**Crystals of two elements compared by minimum direct gaps**

We calculate the minimum direct gaps of 13 crystals of two elements. We use TASK and run the calculations in GPAW. The table below shows the results. We take the structures as relaxed with PBE. Mean atomic mass is a property of the formula. It is not an output of the calculations.

```
crystal             mean atomic mass (u)  minimum direct gap (eV)
ZrO2 (Pbcn)                        41.07                    5.482
BeTe2 (Pa-3)                       88.07                    0.307
ZrO2 (P4_2/nmc)                    41.07                    5.294
SnO2 (P4_2/nmc)                    50.24                    2.183
InAs (zinc blende)                 94.87                    0.385
BAs (wurtzite)                     42.87                    2.562
Ga2O3 (R-3c)                       37.49                    4.146
SrTe2 (Pa-3)                      114.27                    2.486
CdTe (wurtzite)                   120.00                    1.868
TiO2 (P4_2/mnm)                    26.62                    2.531
CaTe2 (Pa-3)                       98.43                    2.523
SnO2 (I4_1/amd)                    50.24                    3.238
MgTe2 (Pa-3)                       93.17                    1.710
```

The table shows a trend. The minimum direct gap is usually smaller in crystals whose mean atomic mass is higher. An exception is SrTe2 against BeTe2. Its mean atomic mass is higher (114.27 u against 88.07 u), yet its minimum direct gap is larger (2.486 eV against 0.307 eV). The mean minimum direct gap is 3.812 eV for the 6 crystals that contain oxygen and 1.692 eV for all others. Replace one element by the next one down its group: BeTe2 0.307 eV, MgTe2 1.710 eV, CaTe2 2.523 eV, SrTe2 2.486 eV. The minimum direct gap follows no single direction. ZrO2 (Pbcn) has the largest minimum direct gap in the table, at 5.482 eV. BeTe2 has the smallest, at 0.307 eV.